### Crystals that contain iron: calculated maximum atomic spin moments

For 13 crystals that contain iron, the maximum atomic spin moments were calculated with r2SCAN using VASP and are given below. All calculations start from structures relaxed with PBE. Unlike the other columns, the mean atomic mass requires no calculation beyond the formula.

```
crystal              max. spin moment of an atom (μB)  mean atomic mass (u)
Fe2NiCuPt4 (P4/mmm)                             3.461                 126.8
Fe4C (Pm-3m)                                    3.130                  47.1
MnFe2Ni9 (P4/mmm)                               3.690                  57.9
MnFeAs (P-62m)                                  3.486                  61.9
FePt3 (Cu3Au type)                              3.529                 160.3
ZrFe2PbO6 (R3)                                  3.990                  50.6
MnFe4Ni3Pt2 (Pm)                                3.750                  84.5
Fe3Cu3Sn2 (P-6m2)                               2.762                  74.4
Fe4Co3Ni (Cmmm)                                 3.059                  57.4
Fe6As2P (P-6)                                   2.687                  57.3
FePt (R-3m)                                     3.124                 125.5
MnFe2Ni8Pt (P4mm)                               3.712                  69.3
MnFe4Ni3Pd2 (P4mm)                              3.819                  66.7
```

A plot of the maximum atomic spin moment against the mean atomic mass would show no clear trend for this set. The maximum atomic spin moment ranges from 2.687 μB for Fe6As2P to 3.990 μB for ZrFe2PbO6. A mean maximum atomic spin moment of 3.691 μB is found for the 5 crystals that contain manganese, against 3.218 μB for the remaining ones. Although the mean atomic mass of MnFe2Ni9 (57.9 u) is close to that of Fe6As2P (57.3 u), their maximum atomic spin moment differs clearly: 3.690 μB against 2.687 μB.